**Table of lattice parameter c and formation energy for crystals of the WC type**

What follows is a table of lattice parameter c and formation energy for 11 crystals of the WC type, computed with GPAW 26.7.0 at the PBEsol level.

<table>
<tr><th>crystal</th><th>c (Å)</th><th>formation energy (eV/atom)</th></tr>
<tr><td>HfMo</td><td>4.16</td><td>0.375</td></tr>
<tr><td>TiTa</td><td>4.82</td><td>0.156</td></tr>
<tr><td>FeNi</td><td>4.07</td><td>0.015</td></tr>
<tr><td>CdHg</td><td>4.56</td><td>0.002</td></tr>
<tr><td>TiZn</td><td>4.74</td><td>-0.033</td></tr>
<tr><td>HfAl</td><td>4.82</td><td>-0.204</td></tr>
<tr><td>NbAs</td><td>3.46</td><td>-0.749</td></tr>
<tr><td>NbP</td><td>3.32</td><td>-1.103</td></tr>
<tr><td>LuTe</td><td>3.94</td><td>-1.142</td></tr>
<tr><td>NbN</td><td>2.85</td><td>-1.364</td></tr>
<tr><td>ScN</td><td>2.80</td><td>-1.553</td></tr>
</table>

The formation energy ranges from -1.553 eV/atom for ScN up to 0.375 eV/atom for HfMo. The lattice parameters c and formation energies in the table broadly rise together, so that a crystal with a larger lattice parameter c usually also has a higher formation energy. One departure from this trend is HfAl: its lattice parameter c of 4.82 Å is larger than that of HfMo (4.16 Å), yet its formation energy, -0.204 eV/atom, is lower than the 0.375 eV/atom of HfMo.